## Volumes per atom for crystals that contain potassium

Below are the volumes per atom of 9 crystals that contain potassium. These were computed, not measured. We used MACE-MPA-0 as run in MACE 0.3.16. No calculation was needed for the mean atomic mass. The formula fixed it.

```
crystal                   mean atomic mass (u)  volume per atom (Å³)
KNb2AlO6 (P4/mmm)                         34.8                  13.3
KFeF3 (cubic perovskite)                  30.4                  15.0
K2La2Ti3O10 (I4/mmm)                      38.8                  13.6
Rb3KCd4Cl12 (Im-3m)                       58.5                  29.6
Cs2K3LiTeO2 (P-4m2)                       61.1                  33.7
CsKBrNO8 (I-4m2)                          32.8                  19.1
KCaI3 (cubic perovskite)                  92.0                  47.2
K2BaSnO4 (C2/m)                           49.8                  18.2
KAlSnO4 (P31c)                            35.5                  18.5
```

The largest volume per atom belonged to KCaI3. It came to 47.2 Å³. The smallest belonged to KNb2AlO6, at 13.3 Å³. A larger volume per atom generally went with a higher mean atomic mass. This was a tendency, not a strict rule. An exception appeared with CsKBrNO8. Its volume per atom of 19.1 Å³ exceeded the 13.6 Å³ of K2La2Ti3O10. Its mean atomic mass of 32.8 u was nonetheless lower than that of K2La2Ti3O10, which was 38.8 u. Likewise, KFeF3 did not follow the pattern when set against KNb2AlO6. Its volume per atom was larger: 15.0 Å³ compared with 13.3 Å³. Its mean atomic mass was nevertheless lower: 30.4 u compared with 34.8 u.